The table below lists the bulk modulus, shear modulus, volume per atom and Poisson's ratio of 13 crystals that contain antimony, all calculated with rVV10 in the unnamed plane-wave code.

\begin{tabular}{lrrrrr}
\hline
crystal & structure & bulk modulus (GPa) & shear modulus (GPa) & volume per atom (Å³) & Poisson's ratio \\
\hline
GeBi3SbTe7 & P3m1 & 35.99 & 21.9 & 34.34 & 0.25 \\
Bi2Sb2S3 & R-3m & 40.72 & 21.6 & 28.49 & 0.27 \\
BiSb2AsS6 & Cm & 24.64 & 9.6 & 25.31 & 0.33 \\
ScSn2SbSe5 & P3m1 & 43.32 & 22.9 & 27.33 & 0.28 \\
GeSb2Te2Se2 & R3m & 38.53 & 22.0 & 29.99 & 0.26 \\
Sc3GeSbSe7 & P3m1 & 38.68 & 20.4 & 25.40 & 0.28 \\
BiSbTeSe2 & R3m & 38.17 & 21.6 & 30.96 & 0.26 \\
GeSb2Se4 & R3m & 39.00 & 22.7 & 27.25 & 0.26 \\
Sb2Te2Se & R-3m & 34.62 & 20.4 & 32.24 & 0.25 \\
ScGeSnSbTe5 & P3m1 & 39.90 & 23.3 & 31.75 & 0.26 \\
ScGe2SbTe5 & P3m1 & 41.52 & 21.7 & 30.52 & 0.28 \\
Hg3BiSbS2Cl8 & Cm & 29.62 & 10.3 & 27.23 & 0.34 \\
Sb2Se2S & R-3m & 39.90 & 23.3 & 27.12 & 0.26 \\
\hline
\end{tabular}

The Poisson's ratio and the volume per atom broadly run against each other: where the Poisson's ratio is higher, the volume per atom is usually smaller. A counterexample is provided by ScGe2SbTe5 and Sb2Se2S. With a Poisson's ratio of 0.28, ScGe2SbTe5 lies above Sb2Se2S at 0.26, but its volume per atom, at 30.52 Å³, is larger than the 27.12 Å³ found for Sb2Se2S.

In this set, no crystal exceeds GeBi3SbTe7 in volume per atom (34.34 Å³), and none falls below BiSb2AsS6 (25.31 Å³). The 6 crystals that contain tellurium have a mean volume per atom of 31.63 Å³, the others one of 26.88 Å³.